Table of volume per atom, band gap and effective electron mass for crystals that contain indium

Listed below are 9 crystals that contain indium with their volume per atom, band gap and effective electron mass, all calculated in the unnamed code with rVV10.

```
crystal	volume per atom (Å³)	band gap (eV)	electron mass (mₑ)
GaInS2 (P6_3mc)	24.8	0.56	0.12
GaInBN3 (Amm2)	13.1	0.39	0.18
InSbSe3 (R3m)	27.4	0.38	0.24
ScAl2InN4 (P3m1)	13.0	1.51	0.27
InS (R-3m)	27.5	0.33	0.09
GaInSeS2 (Cmc2_1)	24.3	0.94	0.13
AlGa4InN6 (Cmm2)	11.6	0.66	0.12
ScInTe3 (Cmc2_1)	33.9	0.30	0.43
InF (rock salt)	21.1	0.96	0.19
```

A larger volume per atom mostly goes with a smaller band gap. GaInSeS2 runs against this: its volume per atom is larger than that of GaInBN3 (24.3 Å³ against 13.1 Å³), yet its band gap is larger (0.94 eV against 0.39 eV).

A further exception: InF has a larger volume per atom than AlGa4InN6 (21.1 Å³ against 11.6 Å³), while the band gap of InF (0.96 eV) is larger than that of AlGa4InN6 (0.66 eV). For GaInBN3 and ScAl2InN4, the volume per atom is close, at 13.1 Å³ and 13.0 Å³. The band gap, at 0.39 eV and 1.51 eV, is not.

Such calculations leave open whether all of these crystals can be made. Several are known only on paper.